For 12 point defects in crystals that contain oxygen, the table reports distance to the site's neighbours and change in volume per atom as obtained from calculations with PET-OMat-S+D3(BJ). These calculations were carried out in UPET 0.3.1.

| crystal | crystal structure | defect | mean distance to neighbours (Å) | change in volume (%) |
|---|---|---|---|---|
| ZrHf3O8 | Amm2 | Si-doped, cell of 24 atoms | 1.70 | -2.5 |
| MgZn5O6 | P3m1 | 6.67% Ga | 1.90 | 0.7 |
| GeO2 | rutile | 12.5% Fe | 1.96 | 1.2 |
| KNa2AsO4 | I-42m | Sn-doped, cell of 32 atoms | 1.97 | 3.4 |
| AlGaIn2O6 | R3 | Ge-doped, cell of 40 atoms | 1.97 | 0.1 |
| NaFeO2 | C2/m | Ni-doped, cell of 32 atoms | 2.11 | -0.7 |
| BaZrO3 | I4/mcm | 8.33% N | 2.15 | 0.9 |
| Mg2As2O7 | C2/m | 7.14% P | 2.24 | 6.1 |
| TiSnPb2O6 | R3m | Bi-doped, cell of 30 atoms | 2.26 | 0.6 |
| LuAl2BiO6 | R3 | Sn-doped, cell of 40 atoms | 2.30 | -0.3 |
| Sr3Sc2O6 | I4/mmm | K-doped, cell of 33 atoms | 2.73 | 0.9 |
| Bi2SeO2 | I4/mmm | Cl-doped, cell of 25 atoms | 3.55 | 0.7 |

Cl-doped Bi2SeO2 shows the largest distance to the site's neighbours in the table, with 3.55 Å. Si-doped ZrHf3O8 lies at the other end, with 1.70 Å. The table shows no clear relation between the change in volume per atom and the distance to the site's neighbours.